# Computed minimum direct gaps of crystals of space group R-3m

The following table covers 6 crystals of space group R-3m. It shows their calculated minimum direct gaps, obtained with G0W0@PBE in VASP. The atomic positions and cell shapes had already been relaxed with HSE06. The present calculations start from those structures. The mean atomic mass is not a calculated result. It follows directly from the formula of each crystal.

```
crystal  minimum direct gap (eV)  mean atomic mass (u)
ScAuO2                     3.061                  68.5
ScAgO2                     4.071                  46.2
CuScO2                     3.488                  35.1
NaScO2                     3.284                  25.0
LiScO2                     5.355                  21.0
MgCN2                      6.551                  16.1
```

Sorting the rows by minimum direct gap reveals a pattern. Crystals whose minimum direct gap is larger tend to have a mean atomic mass that is lower, though not in every case. ScAgO2 and NaScO2 go against this tendency. ScAgO2 has the larger minimum direct gap of the two (4.071 eV and 3.284 eV), but its mean atomic mass of 46.2 u is higher than that of NaScO2, which is 25.0 u. The largest minimum direct gap in this set belongs to MgCN2, and the smallest minimum direct gap belongs to ScAuO2. Their values are 6.551 eV and 3.061 eV.